Crystals that contain antimony, elastic constant C33, elastic constant C12 and shear modulus

For 11 crystals that contain antimony, the table gives the elastic constant C33, elastic constant C12 and shear modulus as calculated with r2SCAN in the unnamed plane-wave code.

| crystal | structure | C33 (GPa) | C12 (GPa) | shear modulus (GPa) |
|---|---|---|---|---|
| GaPb2SbO6 | P4/mmm | 253 | 111 | 95.69 |
| Ga4SbAs2P | P-42m | 112 | 48 | 45.34 |
| Al4SbAs2P | P-42m | 112 | 53 | 42.50 |
| Al3SbAs2 | P3m1 | 138 | 40 | 39.71 |
| Al5Sb4As | I-4 | 91 | 36 | 34.60 |
| Y3Sc2InSb6 | P3m1 | 98 | 36 | 30.68 |
| GaIn5SbAs5 | P3m1 | 116 | 41 | 27.21 |
| In2SbAs | P-4m2 | 70 | 24 | 24.21 |
| Gd4BiSbN4 | P4/mmm | 42 | 44 | 18.76 |
| AlIn2Sb3 | P-3m1 | 72 | 46 | 16.35 |
| Na6BiSb | P-6m2 | 48 | 14 | 13.23 |

Crystals with a higher shear modulus mostly have a higher elastic constant C33 as well. Ga4SbAs2P and Al3SbAs2 run against this tendency. Ga4SbAs2P has the higher shear modulus, 45.34 GPa against 39.71 GPa, but its elastic constant C33, 112 GPa, is lower than the 138 GPa of Al3SbAs2. The shear modulus ranges from 13.23 GPa for Na6BiSb to 95.69 GPa for GaPb2SbO6.